## Effective hole mass, band gap and effective electron mass for a set of crystals that contain calcium

The entries in the table are the effective hole mass, band gap and effective electron mass of 14 crystals that contain calcium, computed with r2SCAN in VASP. The atomic positions and cell shapes had already been relaxed with PBEsol before the present calculations. The mean atomic mass in the table is not a result of the calculations but follows directly from the chemical formula.

| crystal | hole mass (mₑ) | band gap (eV) | mean atomic mass (u) | electron mass (mₑ) |
|---|---|---|---|---|
| Ca4SO3 (Pm-3m) | 0.753 | 3.36 | 30.0 | 0.50 |
| CaTeO3 (P2_1/m) | 3.365 | 3.21 | 43.1 | 1.00 |
| CaTa2O6 (P4_2/mnm) | 2.441 | 3.11 | 55.3 | 2.05 |
| CaCd2C3N6 (C2/m) | 1.351 | 3.09 | 32.1 | 0.67 |
| CaMo2PbO8 (I-4) | 1.799 | 2.92 | 47.3 | 2.14 |
| Ca4S3O (Pm-3m) | 0.792 | 2.65 | 34.1 | 0.43 |
| CaMgCr4O8 (F-43m) | 3.907 | 2.09 | 28.6 | 1.03 |
| CaY4CdSe8 (F-43m) | 0.571 | 1.77 | 81.4 | 0.32 |
| Ca4SbPO (Cmcm) | 0.334 | 1.38 | 47.0 | 0.28 |
| Ca3PbSe4 (Pm-3m) | 0.119 | 1.29 | 80.4 | 0.15 |
| Ca2ZnN2 (I4/mmm) | 0.796 | 0.96 | 34.7 | 1.20 |
| CaZn2As2 (P-3m1) | 0.183 | 0.91 | 64.1 | 0.20 |
| CaH2CS3Cl (C2/m) | 1.107 | 0.62 | 23.2 | 0.70 |
| CaPb3Se4 (Pm-3m) | 0.118 | 0.58 | 122.2 | 0.14 |

The effective hole mass ranges from 0.118 mₑ for CaPb3Se4 to 3.907 mₑ for CaMgCr4O8. Crystals with a larger effective electron mass tend to have a larger effective hole mass as well, although the trend is not without exceptions. The trend does not hold for CaMo2PbO8 and CaMgCr4O8. With 2.14 mₑ, CaMo2PbO8 has the larger effective electron mass (against 1.03 mₑ for CaMgCr4O8), but its effective hole mass is smaller: 1.799 mₑ against 3.907 mₑ. The mean effective hole mass is 1.913 mₑ for the 7 crystals that contain oxygen and 0.606 mₑ for all other crystals in the table.